**Effective electron mass and effective hole mass for a set of crystals that contain gallium**

We report calculated effective electron mass and effective hole mass for 12 crystals that contain gallium. Calculations used GLLB-SC in GPAW 26.7.0. Crystal structures were relaxed beforehand with PBE.

| crystal | electron mass (mₑ) | hole mass (mₑ) |
|---|---|---|
| ScAlGaN3 (P3m1) | 0.548 | 0.78 |
| GaTlTeSe (P4/mbm) | 0.485 | 0.61 |
| Al7GaN8 (P3m1) | 0.341 | 0.97 |
| Ca3Ga2N4 (C2/c) | 0.284 | 0.71 |
| GaN (P6_3/mmc) | 0.171 | 0.48 |
| Ga3InP4 (Cm) | 0.147 | 0.28 |
| Ga2CS (R3m) | 0.146 | 0.29 |
| AlGaAsP (R3m) | 0.135 | 0.26 |
| Ga2InN3 (Cm) | 0.120 | 0.31 |
| GaInN2 (Cm) | 0.091 | 0.25 |
| AlGa5As6 (P3m1) | 0.037 | 0.10 |
| GaAs (zinc blende) | 0.027 | 0.07 |

Crystals with a larger effective electron mass tend to have a larger effective hole mass. Ga3InP4 deviates from this trend: its effective electron mass (0.147 mₑ) exceeds that of Ga2InN3 (0.120 mₑ), yet its effective hole mass (0.28 mₑ) is smaller than that of Ga2InN3 (0.31 mₑ). These calculations do not establish whether all of these crystals can be synthesised. Some are known only as computed structures.